Point defects in crystals that contain oxygen and their calculated change in volume per atom, distance to the site's neighbours and maximum atomic spin moment

The following table gives change in volume per atom, distance to the site's neighbours and maximum atomic spin moment for 11 point defects in crystals that contain oxygen. The values were obtained from PBEsol calculations performed with the unnamed code.

```
crystal	crystal structure	defect	change in volume (%)	mean distance to neighbours (Å)	max. spin moment of an atom (μB)
ZnO	rock salt	P-doped, cell of 54 atoms	2.6	2.2957	0.2
ZnNi3O4	R-3m	Li-doped, cell of 32 atoms	-0.6	2.1507	1.3
MgZnGe2O6	R3	Ag-doped, cell of 40 atoms	1.8	2.1446	0.4
Ni2SiO4	spinel	Fe-doped, cell of 28 atoms	0.8	2.0747	3.6
TiO2	Imma	2.78% N, +3% biaxial strain in the (100) plane	0.4	1.9999	0.5
HfO2	P4_2/nmc	Ir-doped, cell of 24 atoms	0.8	1.9890	0.5
YVO4	I4_1/a	Hf-doped, cell of 24 atoms	2.7	1.9631	0.1
YNbO4	C2/c	3.12% N	0.3	1.9595	0.5
Al2NiO4	spinel	Ge-doped, cell of 56 atoms	0.7	1.9116	1.5
Ta2O5	Pmmn	12.5% Mn	-2.5	1.8719	1.6
SiO2	I-42d	Ga-doped, cell of 48 atoms	2.2	1.8166	0.1
```

Separating the table into the 3 crystals that contain nickel and the rest gives mean values of maximum atomic spin moment of 2.1 μB and 0.5 μB, respectively. Crystals with a larger change in volume per atom tend to have a smaller maximum atomic spin moment. The tendency does not hold for Fe-doped Ni2SiO4 and YNbO4 with 3.12% N. Although Fe-doped Ni2SiO4 has a larger change in volume per atom (0.8 %, against 0.3 % for YNbO4 with 3.12% N), its maximum atomic spin moment of 3.6 μB is larger than the 0.5 μB of YNbO4 with 3.12% N.